**Calculated work function and density of states near the Fermi level for films with (010) faces**

I ran PBE calculations in SIESTA 5.4.2 on 11 films with (010) faces, and the table below collects their work function and density of states near the Fermi level. I used structures that had already been relaxed with PBEsol.

| crystal | crystal structure | film | work function (eV) | DOS within 0.2 eV of the Fermi level (states/eV per atom) |
|---|---|---|---|---|
| TiSi(010) | Pnma | 7.3 Å | 3.7 | 0.66 |
| Ti2CoPtSi2(010) | P2_1/m | 3.7 Å | 4.4 | 0.72 |
| Ti2AlCo2Ir(010) | Amm2 | 3.8 Å | 3.7 | 0.71 |
| WMoSi4(010) | Cmmm | 3.9 Å | 4.4 | 1.09 |
| Ni2Pd3PtSi3(010) | Amm2 | 21.2 Å | 4.6 | 0.27 |
| TiSi2(010) | Fddd | 8.2 Å | 4.3 | 0.53 |
| PdPtSi2(010) | Pmc2_1 | 6.0 Å | 4.8 | 0.49 |
| NaMnH4(010) | Cmmm | 13.5 Å | 4.4 | 0.21 |
| ZrTi3N4(010) | C2/m | 6.1 Å | 2.8 | 0.48 |
| Pd2SiGe(010) | P2_1/m | 6.9 Å | 4.4 | 0.34 |
| CuAg2Sn(010) | P2_1/m | 6.9 Å | 4.3 | 0.31 |

Sorting by work function does not bring the density of states near the Fermi level into any recognisable order. Averaged over the 3 crystals that contain palladium, the density of states near the Fermi level is 0.37 states/eV per atom, against 0.59 states/eV per atom for the rest.